The substitution energy, distance to the site's neighbours and change in volume per atom shown here were calculated for 10 indium-doped crystals that contain carbon with VASP 6.6.1 at the PBEsol level.

| crystal | crystal structure | defect | substitution energy (eV) | mean distance to neighbours (Å) | change in volume (%) |
|---|---|---|---|---|---|
| Y3TlC | Pm-3m | In-doped, cell of 40 atoms | -0.1 | 3.438 | 0.050 |
| MgSc6CdC2 | Fm-3m | In-doped, cell of 40 atoms | -2.1 | 3.164 | -0.578 |
| Ti3GeC2 | P6_3/mmc | In-doped, cell of 48 atoms | 0.8 | 2.944 | 1.150 |
| Si3Sn2C | P3m1 | In-doped, cell of 24 atoms | 0.6 | 2.676 | 1.254 |
| SiSnC | P3m1 | In-doped, cell of 24 atoms | 0.2 | 2.243 | -0.213 |
| HfSiC2 | P3m1 | In-doped, cell of 36 atoms | 2.5 | 2.237 | 2.360 |
| Sn2PbC3 | P3m1 | In-doped, cell of 24 atoms | 1.0 | 2.225 | 0.204 |
| Si5GeSnC5 | P3m1 | In-doped, cell of 36 atoms | 1.3 | 2.217 | 2.881 |
| TaSiC2 | P3m1 | In-doped, cell of 36 atoms | 1.4 | 2.215 | 0.670 |
| HfTiSi2C4 | P3m1 | In-doped, cell of 32 atoms | 2.8 | 2.205 | 2.860 |

A higher substitution energy tends to come with a larger change in volume per atom. In-doped HfSiC2 and In-doped Si5GeSnC5 go against this. In-doped HfSiC2 has the higher substitution energy (2.5 eV against 1.3 eV), yet its change in volume per atom, 2.360 %, is smaller than that of In-doped Si5GeSnC5, 2.881 %.

Crystals that contain silicon, 6 in number, average 1.635 % in change in volume per atom, compared with 0.206 % for the rest. The change in volume per atom ranges from -0.578 % for In-doped MgSc6CdC2 to 2.881 % for In-doped Si5GeSnC5.